Point defects in crystals that contain silicon: defect formation energy and maximum gap near the Fermi level

The table lists the defect formation energy and maximum gap near the Fermi level of 9 point defects in crystals that contain silicon. All values were calculated with PBE in Quantum ESPRESSO 7.5.

```
crystal     crystal structure                                               defect  defect formation energy (eV)  max. gap near the Fermi level (eV)
Si3GeSn2N8               Imm2                  Si-on-Sn antisite, cell of 28 atoms                          -3.4                               1.515
Si4Sn                      Cm                     O interstitial, cell of 31 atoms                          -2.9                               0.551
Si3N4                    P31c                    Li interstitial, cell of 29 atoms                           2.1                               4.409
SiGe5N8                    Pm                     H interstitial, cell of 29 atoms                           2.1                               2.155
SiGeO4                 C222_1            O vacancy (site 2 of 2), cell of 23 atoms                           3.9                               4.406
TiSiC2                   P3m1     C-on-Si antisite (site 2 of 4), cell of 48 atoms                           4.2                               0.267
TiSiN2O                    Cc  N vacancy (next to 2 Si and 1 Ti), cell of 29 atoms                           4.2                               1.600
Si3GeO8                  C2/m            O vacancy (site 1 of 3), cell of 35 atoms                           4.9                               3.244
In2Si2O7                 C2/m            O vacancy (site 2 of 3), cell of 32 atoms                           5.1                               2.332
```

The maximum gap near the Fermi level ranges from 0.267 eV for the C-on-Si antisite in TiSiC2 to 4.409 eV for the Li interstitial in Si3N4. Sort the crystals by maximum gap near the Fermi level. The defect formation energy then follows no clear trend. The defects are neutral. Their energies are for atoms exchanged with the pure elements.